# Mean nearest-neighbour distance and density for crystals that contain zinc

Here are mean nearest-neighbour distance and density for 12 crystals that contain zinc. The calculations used PET-OMAD-S+D3(BJ) and were carried out in UPET. The mean atomic mass is derived from the formula, not from the calculations.

| crystal | structure | mean nearest-neighbour distance (Å) | density (g/cm³) | mean atomic mass (u) |
|---|---|---|---|---|
| ZnP2O6 | Cc | 1.56 | 3.196 | 25 |
| Mg2ZnO3 | P-3m1 | 2.09 | 4.838 | 27 |
| Li2Zn2AsP | P-4m2 | 2.44 | 4.534 | 42 |
| MgZn2S3 | P3m1 | 2.32 | 3.530 | 42 |
| CaZn2P2 | P-3m1 | 2.47 | 4.364 | 47 |
| ZnS | P3m1 | 2.30 | 4.331 | 49 |
| Zn2CdSeS2 | I-4m2 | 2.36 | 5.006 | 64 |
| Zn2TeSe | P-4m2 | 2.48 | 5.771 | 84 |
| ZnCdTeSe | P3m1 | 2.55 | 5.893 | 96 |
| Zn5PbTe3Se3 | P3m1 | 2.52 | 6.105 | 96 |
| ZnHgSe2 | P6_3mc | 2.47 | 7.157 | 106 |
| Zn4PbTe5 | R3m | 2.64 | 6.171 | 111 |

The mean nearest-neighbour distance ranges from 1.56 Å for ZnP2O6 to 2.64 Å for Zn4PbTe5. A larger mean nearest-neighbour distance tends to go with a higher mean atomic mass. Li2Zn2AsP and ZnS run against this tendency. The mean nearest-neighbour distance of Li2Zn2AsP is larger, at 2.44 Å against 2.30 Å. Yet its mean atomic mass is lower, at 42 u against 49 u. Compare CaZn2P2 with Zn2TeSe. Their mean nearest-neighbour distances nearly match, at 2.47 Å and 2.48 Å. Their mean atomic masses do not, at 47 u and 84 u.

Some crystals in this set exist only on paper. Calculations of this kind cannot tell which ones can be made.